Computed work function, maximum atomic spin moment and density of states near the Fermi level of selected films with (11-20) faces

We report calculated work function, maximum atomic spin moment and density of states near the Fermi level for 7 films with (11-20) faces. Calculations used RPBE in GPAW. Input structures were relaxed with PBEsol in a separate step.

```
crystal,crystal structure,film,work function (eV),max. spin moment of an atom (μB),DOS within 0.2 eV of the Fermi level (states/eV per atom)
CrFeTe2(11-20),P-3m1,6.0 Å,4.219,2.98,0.9
Co3Ag2Pd(11-20),–,"8 Å, Pd at the surface",4.354,1.93,1.1
Co3CuAg2(11-20),–,"8 Å, Cu at the surface",4.123,1.80,1.0
CoAg(11-20),–,"8 Å, Ag at the surface",3.997,1.79,1.0
AlCo3Ag2(11-20),–,"8 Å, Al at the surface",4.154,1.78,0.7
Ta3V2N5(11-20),–,"7 Å, V at the surface",3.855,1.29,0.3
CoW(11-20),WC type,4.0 Å,4.037,1.24,1.1
```

The data show a general trend of maximum atomic spin moment rising with work function. Compared with CrFeTe2(11-20), Co3Ag2Pd(11-20) has a larger work function (4.354 eV against 4.219 eV), while its maximum atomic spin moment is smaller (1.93 μB against 2.98 μB). The largest maximum atomic spin moment is found for CrFeTe2(11-20), the smallest maximum atomic spin moment for CoW(11-20).